Calculated density of states near the Fermi level and distance to the site's neighbours of point defects in crystals that contain germanium

For 9 point defects in crystals that contain germanium, the density of states near the Fermi level and distance to the site's neighbours were calculated with PBEsol using the unnamed code, and the results are given below.

```
crystal      crystal structure                                           defect  DOS within 0.4 eV of the Fermi level (states/eV per atom)  mean distance to neighbours (Å)
Au6GeSn                   Pmm2                       Sb-doped, cell of 32 atoms                                                       0.30                             2.97
Pt2SiGe                 Pmc2_1                       Fe-doped, cell of 32 atoms                                                       0.27                             2.61
ScZrGa2Ge2                Amm2                       Mn-doped, cell of 36 atoms                                                       0.44                             2.88
Ge9Sn                      R3m                       Al-doped, cell of 40 atoms                                                       0.09                             2.45
ScAgGe                   P-62m                       Al-doped, cell of 54 atoms                                                       0.28                             2.70
Si2Ge2SnC                   Cm                        P-doped, cell of 36 atoms                                                       0.18                             2.43
Si7Ge2SnC6                  Pm                        P-doped, cell of 32 atoms                                                       0.13                             1.89
GeSn                      C2/m  10% Si, +4.5% biaxial strain in the (010) plane                                                       0.42                             2.90
Ta2W3Si8Ge2               Fmm2                                         16.7% Ga                                                       0.26                             2.67
```

- The largest distance to the site's neighbours in the table is found for Sb-doped Au6GeSn (2.97 Å), the smallest for P-doped Si7Ge2SnC6 (1.89 Å).
- A tendency is seen for the density of states near the Fermi level to be higher where the distance to the site's neighbours is larger.
- One deviation is found for Sb-doped Au6GeSn and Mn-doped ScZrGa2Ge2. The distance to the site's neighbours is 2.97 Å for Sb-doped Au6GeSn and 2.88 Å for Mn-doped ScZrGa2Ge2, while the density of states near the Fermi level is 0.30 states/eV per atom and 0.44 states/eV per atom, so the density of states near the Fermi level of Sb-doped Au6GeSn is lower despite its larger distance to the site's neighbours.
- Of the crystals listed, 4 contain silicon. Their mean distance to the site's neighbours is 2.40 Å, against 2.78 Å for the remaining entries.